**Numerical results for crystals of space group I4mm that contain nitrogen: lattice parameter a and density of states near the Fermi level**

For 7 crystals of space group I4mm that contain nitrogen, the lattice parameter a and density of states near the Fermi level were calculated with PBE, using the unnamed plane-wave code, and are listed below.

```
crystal    a (Å)  DOS within 0.2 eV of the Fermi level (states/eV per atom)
GaInSbN3   3.245                                                        0.2
ZrHfCrN3   3.182                                                        0.3
ZrNbCrN3   3.142                                                        0.4
ZrTi3NbN5  3.093                                                        0.4
ZrTi3TaN5  3.092                                                        0.4
ZrTi3VN5   3.053                                                        0.5
GaInBN3    2.906                                                        0.1
```

Ordering the crystals by lattice parameter a gives no recognisable order in the density of states near the Fermi level. Of all entries, GaInSbN3 has the largest lattice parameter a (3.245 Å) and GaInBN3 the smallest lattice parameter a (2.906 Å).